Here are 9 crystals that contain niobium with their volume per atom and birefringence. Every value comes from an r2SCAN calculation in the unnamed code.

| crystal | structure | volume per atom (Å³) | birefringence, extraordinary less ordinary index |
|---|---|---|---|
| NaNbO3 | R3m | 12.5 | -0.0923 |
| KNbO3 | R3m | 13.0 | -0.0981 |
| Ba3CaNb2O9 | P-3m1 | 14.7 | -0.0449 |
| Ba2SrCaNb2O9 | P-3m1 | 15.3 | -0.0887 |
| K2TaNbO6 | Fm-3m | 12.7 | 0.0000 |
| KNbO3 | R-3 | 15.2 | -0.3224 |
| Sr2NbAlO6 | Fm-3m | 11.8 | 0.0000 |
| NbGaF6 | R-3 | 22.6 | 0.0031 |
| Sr2NbGaO6 | Fm-3m | 12.3 | 0.0000 |

There is no clear pattern between birefringence and volume per atom across these crystals. NbGaF6 has the highest birefringence in the table, 0.0031, while KNbO3 (R-3) has the lowest, -0.3224. The 3 crystals that contain potassium have a mean birefringence of -0.1402. For the others it is -0.0371.